The table lists the minimum direct gaps of 13 crystals that contain titanium, calculated with LDA in GPAW. Before the calculations, the structures were relaxed using PBE. Unlike the other columns, the mean atomic mass is not calculated but taken from the formula.

\begin{tabular}{lrrr}
\hline
crystal & structure & mean atomic mass (u) & minimum direct gap (eV) \\
\hline
Li2TiMoO6 & Pmm2 & 25.4 & 1.556 \\
TiC & P6\_3mc & 29.9 & 0.437 \\
TiGeO4 & Pnc2 & 30.7 & 2.541 \\
TiZnO3 & R-3 & 32.2 & 3.012 \\
SrLiLaTi3O9 & P3m1 & 34.7 & 2.275 \\
Sr2ZrTiO6 & Pmm2 & 41.0 & 2.790 \\
HfTi2O6 & C2 & 41.1 & 3.753 \\
BaTiO3 & P4mm & 46.6 & 2.269 \\
HfTiO4 & I-4m2 & 48.4 & 2.415 \\
BaNaTiBiO6 & F-43m & 51.3 & 0.550 \\
ZrHf2TiO8 & P2 & 52.0 & 2.904 \\
Ti3SnPb2O9 & P4/mmm & 54.7 & 1.352 \\
PbTiO3 & Amm2 & 60.6 & 2.533 \\
\hline
\end{tabular}

With 3.753 eV, HfTi2O6 has the largest minimum direct gap in the table, while TiC has the smallest, 0.437 eV. Comparing the minimum direct gap with the mean atomic mass for these crystals gives no clear relation. TiGeO4 and PbTiO3 have nearly the same minimum direct gap (2.541 eV and 2.533 eV) but clearly different mean atomic masses (30.7 u and 60.6 u).

Calculations of this kind do not show whether all of these crystals can be made. Some of them exist only on paper.